## Table of minimum direct gap and ionisation energy for sheets that contain tin

The table lists the minimum direct gap and ionisation energy of 9 sheets that contain tin. All values were calculated with HSE03 in VASP 6.6.1. The crystal structures were relaxed beforehand with PBEsol.

| crystal | minimum direct gap (eV) | ionisation energy (eV) |
|---|---|---|
| SnCl2 | 3.8 | 7.1 |
| Mg2SnBr6 | 3.8 | 6.7 |
| SnSe2 | 1.6 | 6.4 |
| Hf3SnSe7S | 1.3 | 6.1 |
| GeSnPCl | 1.6 | 5.7 |
| GeSnSb4S8 | 0.9 | 5.7 |
| GeSnSb4Se8 | 0.9 | 5.3 |
| SnBi2Te4 | 1.1 | 5.2 |
| SnSb2Te4 | 0.9 | 4.9 |

The ionisation energy and the minimum direct gap mostly rise together. A crystal with a higher ionisation energy usually has a larger minimum direct gap. Compare GeSnSb4S8 and SnBi2Te4. The ionisation energy is higher for GeSnSb4S8, 5.7 eV against 5.2 eV. Still, the minimum direct gap of GeSnSb4S8 is smaller, 0.9 eV against 1.1 eV.